Sheets that contain antimony and their mean nearest-neighbour distance and band gap

The table lists the mean nearest-neighbour distance and band gap of 7 sheets that contain antimony, as calculated with LDA in SIESTA.

<table>
<tr><th>crystal</th><th>form</th><th>mean nearest-neighbour distance (Å)</th><th>band gap (eV)</th></tr>
<tr><td>InSbTe3</td><td>single layer</td><td>2.954</td><td>0.258</td></tr>
<tr><td>ScSbTe2Se</td><td>3 layers</td><td>2.857</td><td>0.000</td></tr>
<tr><td>Ga2InSb3Te9</td><td>single layer</td><td>2.887</td><td>0.000</td></tr>
<tr><td>Bi2Sb2Te3S3</td><td>single layer</td><td>2.803</td><td>0.949</td></tr>
<tr><td>InSb3Te6</td><td>single layer</td><td>2.972</td><td>0.246</td></tr>
<tr><td>ScSbTe3</td><td>single layer</td><td>2.904</td><td>1.081</td></tr>
<tr><td>Bi2Sb2Te5Se</td><td>single layer</td><td>3.015</td><td>0.718</td></tr>
</table>

The band gap and the mean nearest-neighbour distance vary largely independently of each other in the table.